### Crystals that contain indium: calculated mean nearest-neighbour distance, minimum direct gap and minimum optical phonon frequency

The mean nearest-neighbour distance, minimum direct gap and minimum optical phonon frequency given below for 9 crystals that contain indium were obtained from HSE06 calculations performed with the unnamed code.

```
crystal	structure	mean nearest-neighbour distance (Å)	minimum direct gap (eV)	min. optical phonon at Γ (cm⁻¹)
AgInTe2	I-42d	2.8113	0.98	32.2
La2ScInO6	R-3	2.1444	6.14	-76.5
La2AlInO6	R-3	2.0321	6.06	46.1
AlGaIn2Se4	I-42m	2.6015	0.38	-41.4
In2Se3	I4_1md	2.5598	2.28	36.8
InSb2BrO4	P4/mmm	2.3170	2.59	53.0
AlGaIn2Te4	I-42m	2.8272	0.29	-26.1
GaIn3N4	P-43m	2.0432	0.97	125.9
InAsF6	R-3	1.9037	5.39	18.9
```

Across the table, the mean nearest-neighbour distance is largest for AlGaIn2Te4 (2.8272 Å) and smallest for InAsF6 (1.9037 Å). As a rule, though not in every case, the minimum direct gap is smaller for crystals whose mean nearest-neighbour distance is larger. La2ScInO6 and InAsF6 provide a counterexample. The mean nearest-neighbour distance of La2ScInO6 is larger (2.1444 Å against 1.9037 Å), but the minimum direct gap of La2ScInO6 is larger (6.14 eV against 5.39 eV). La2AlInO6 and GaIn3N4 have almost the same mean nearest-neighbour distance (2.0321 Å and 2.0432 Å) but clearly different values of minimum direct gap (6.06 eV and 0.97 eV). Negative values in this table denote imaginary phonon frequencies, which indicate that the structure is not stable in this form.